Below are calculated gap between filled and empty levels and maximum atomic spin moment for 8 point defects in crystals that contain oxygen. The method throughout is TASK, and the code is VASP. The atomic positions and cell shapes used here were obtained earlier with r2SCAN.

| crystal | crystal structure | defect | gap between filled and empty levels (eV) | max. spin moment of an atom (μB) |
|---|---|---|---|---|
| TiVO3 | R3c | Mn-doped, cell of 40 atoms | 0.62 | 4.5 |
| NiMoO4 | P2/c | Cu-doped, cell of 24 atoms | 0.21 | 1.7 |
| Ta3NbO10 | Cm | 10% N | 1.74 | 0.6 |
| V2O5 | Pmmn | Ru-doped, cell of 28 atoms | 0.61 | 0.5 |
| SrTiO3 | cubic perovskite | In-doped, cell of 40 atoms | 1.18 | 0.5 |
| Sr2In2O5 | Ima2 | P-doped, cell of 36 atoms | 0.60 | 0.4 |
| SiGeN2O | Cc | 25% Ga | 0.00 | 0.3 |
| MgSiO3 | C2/c | 12.5% Sb | 1.24 | 0.3 |

The largest gap between filled and empty levels belongs to Ta3NbO10 with 10% N, with 1.74 eV, and the smallest gap between filled and empty levels to SiGeN2O with 25% Ga, with 0.00 eV. As far as this table goes, the maximum atomic spin moment and the gap between filled and empty levels are not related in any obvious way.